## Computed formation energy and Young's modulus of crystals of space group Pm that contain sulfur

The values of formation energy and Young's modulus below were calculated, not measured. They cover 9 crystals of space group Pm that contain sulfur and were obtained with PET-OMat-S+D3(BJ) in UPET 0.3.1.

```
crystal        formation energy (eV/atom)  Young's modulus (GPa)
WMoTeS3                            -0.760                   87.0
Cd3Hg3Te4S2                        -0.255                   34.5
Bi2SeS2                            -0.434                   43.4
PtSnSe2S2                          -0.449                   75.5
W3MoTe2Se4S2                       -0.549                   89.1
Bi4Sb4TeSe5S6                      -0.325                   43.5
Mo4Te3SeS4                         -0.687                   74.1
HfPtSe2S2                          -0.897                   60.1
SiSnSe2S2                          -0.427                   49.5
```

Sorting by the formation energy roughly sorts the crystals by the Young's modulus in reverse. The tendency does not hold for W3MoTe2Se4S2 and HfPtSe2S2. W3MoTe2Se4S2 has a higher formation energy (-0.549 eV/atom vs. -0.897 eV/atom). Its Young's modulus is nonetheless higher (89.1 GPa vs. 60.1 GPa).

These results do not tell us whether every crystal here can be made. Some of them exist only on paper.